### Density and volume per atom of crystals that contain phosphorus

The table lists the density and volume per atom of 9 crystals that contain phosphorus, calculated with PBE in VASP. Mean atomic masses need no calculation of the kind above. They are read off the chemical formula.

| crystal | mean atomic mass (u) | density (g/cm³) | volume per atom (Å³) |
|---|---|---|---|
| Ge2SnP2 (I4/mmm) | 65 | 3.6 | 29.86 |
| Ga4Sb3P (Pm) | 84 | 5.1 | 27.52 |
| In2P3 (R-3c) | 65 | 4.3 | 24.99 |
| ScInSbP3 (P4/mmm) | 62 | 4.3 | 23.89 |
| Ga4SbP3 (P-43m) | 62 | 4.5 | 22.97 |
| In3P4 (Pm-3m) | 67 | 4.8 | 22.96 |
| Ge2P (R-3m) | 59 | 5.1 | 19.09 |
| Ga3InP4 (P4/mmm) | 56 | 5.0 | 18.48 |
| TaP3 (P6_3/mcm) | 68 | 6.8 | 16.79 |

The density and the volume per atom tend to move in opposite directions: a higher density usually comes with a smaller volume per atom. Ga4Sb3P and Ga4SbP3 run counter to this tendency. The density of Ga4Sb3P (5.1 g/cm³) exceeds that of Ga4SbP3 (4.5 g/cm³), whereas the volume per atom of Ga4Sb3P (27.52 Å³) is larger than that of Ga4SbP3 (22.97 Å³). Although Ga4Sb3P has the larger volume per atom, it is the denser of the two. Its atoms are heavier on average, 84 u against 62 u for Ga4SbP3. With a density of 5.1 g/cm³ for Ga4Sb3P and 5.0 g/cm³ for Ga3InP4, the two are close, yet their volumes per atom differ: 27.52 Å³ against 18.48 Å³. Of all entries, TaP3 has the highest density (6.8 g/cm³) and Ge2SnP2 the lowest density (3.6 g/cm³).